### Crystals that contain selenium, computed band gaps

The table below lists the band gaps of 7 crystals that contain selenium, calculated with vdW-DF-C09 in SIESTA 5.4.2. Prior to these calculations, all structures had been relaxed using r2SCAN. Unlike the other columns, the mean atomic mass is not obtained from the calculations but from the composition.

```
crystal     structure  mean atomic mass (u)  band gap (eV)
Ag2HgGeSe4      I-42m                 100.6          0.000
BiP3Te4Se2       Imm2                  97.0          0.000
In4CdP4Se         R3m                  77.5          0.450
Cd3Se2S            Cm                  87.9          0.691
Rb2Pd3Se4        Fddd                  89.6          0.897
Ga4SnSe7           Pc                  79.2          1.708
MgZnSe2          P3m1                  61.9          1.794
```

A larger band gap generally goes together with a lower mean atomic mass in this table. Rb2Pd3Se4 and In4CdP4Se run against this tendency. Rb2Pd3Se4 has the larger band gap of the two (0.897 eV against 0.450 eV), yet its mean atomic mass is higher (89.6 u against 77.5 u).